### Calculated minimum optical phonon frequency and shear modulus of crystals of space group Pmma

The table below gives the minimum optical phonon frequency and shear modulus of 9 crystals of space group Pmma, all calculated with PET-OMat-S in UPET 0.3.1.

| crystal | min. optical phonon at Γ (cm⁻¹) | shear modulus (GPa) |
|---|---|---|
| VWO5 | −453.4 | 105.56 |
| WMoN2 | −79.1 | 221.19 |
| TiCo4Mo | −47.1 | 108.86 |
| CoAuSn2 | 24.2 | 34.14 |
| TiNbCo4 | 25.1 | 104.65 |
| Al2CoNi | 82.6 | 48.37 |
| ZrWN2 | 88.1 | 157.42 |
| FeNi2Pt | 92.2 | 92.75 |
| TaNbN2 | 137.0 | 177.57 |

As far as this table goes, knowing the shear modulus of a crystal tells you little about its minimum optical phonon frequency.

The negative entries in the phonon table are imaginary frequencies written as negative numbers. Wherever one appears, the structure isn't stable in this form.